## Results for point defects in crystals that contain strontium: substitution energy, distance to the site's neighbours and gap between filled and empty levels

Below you will find substitution energy, distance to the site's neighbours and gap between filled and empty levels of 9 point defects in crystals that contain strontium. The numbers come from r2SCAN+D3(BJ) calculations run in the unnamed code.

| crystal | crystal structure | defect | substitution energy (eV) | mean distance to neighbours (Å) | gap between filled and empty levels (eV) |
|---|---|---|---|---|---|
| SrMoO4 | I4_1/a | Ba-doped, cell of 48 atoms | 0.28 | 2.6864 | 4.2 |
| Sr2ZrHfO6 | I4/m | F-doped, cell of 30 atoms | 1.62 | 2.2201 | 0.0 |
| SrBi2O6 | P-31m | Se-doped, cell of 27 atoms | 2.34 | 2.6265 | 0.8 |
| SrO2 | Cmcm | K-doped, cell of 36 atoms | 4.08 | 2.6492 | 0.0 |
| Sr2TiO4 | I4/mmm | W-doped, cell of 63 atoms | 4.13 | 1.9396 | 0.1 |
| SrCaTi2O6 | I-42m | Na-doped, cell of 40 atoms | 5.18 | 2.7468 | 0.0 |
| SrSiO3 | cubic perovskite | H-doped, cell of 40 atoms | 5.98 | 1.9506 | 1.0 |
| SrZrO3 | Pnma | In-doped, cell of 40 atoms | 8.04 | 2.1385 | 0.0 |
| SrTiO3 | I4/mcm | Si-doped, cell of 40 atoms | 11.06 | 2.3363 | 0.5 |

We could not find any clear link between gap between filled and empty levels and substitution energy in these results. The defects are neutral, and their energies are for atoms exchanged with the pure elements.